Here 10 crystals that contain titanium are compared by their elastic constant C13, bulk modulus and maximum zone-centre phonon frequency without LO shift, each value calculated with PBE as implemented in CP2K.

| crystal | structure | C13 (GPa) | bulk modulus (GPa) | max. phonon at Γ, no LO shift (cm⁻¹) |
|---|---|---|---|---|
| TiSi2C3 | I-4m2 | 127.3 | 190.6 | 815.41 |
| Ti2AlCuO6 | R3 | 106.6 | 187.6 | 696.88 |
| Ba2TiTaO6 | P4/mmm | 95.3 | 158.0 | 633.43 |
| BaTiO3 | R3m | 20.3 | 90.9 | 555.66 |
| Ti2BrN | P-6m2 | 44.7 | 123.7 | 392.30 |
| TiAlCoAg | P4mm | 108.1 | 127.8 | 301.38 |
| TiNbRu2 | P4/mmm | 181.7 | 225.2 | 288.62 |
| TiTaGe2 | R-3m | 112.6 | 128.5 | 273.12 |
| TiWTe8 | P422 | 9.6 | 31.9 | 225.56 |
| ZrTiPd2Sn2 | P-4m2 | 88.5 | 116.1 | 212.97 |

Elastic constant C13 and bulk modulus tend to move together here, a higher elastic constant C13 mostly coming with a higher bulk modulus. TiAlCoAg runs against this trend. Its elastic constant C13 is higher than that of Ba2TiTaO6 (108.1 GPa against 95.3 GPa), yet its bulk modulus is lower (127.8 GPa against 158.0 GPa). The elastic constant C13 ranges from 9.6 GPa for TiWTe8 up to 181.7 GPa for TiNbRu2.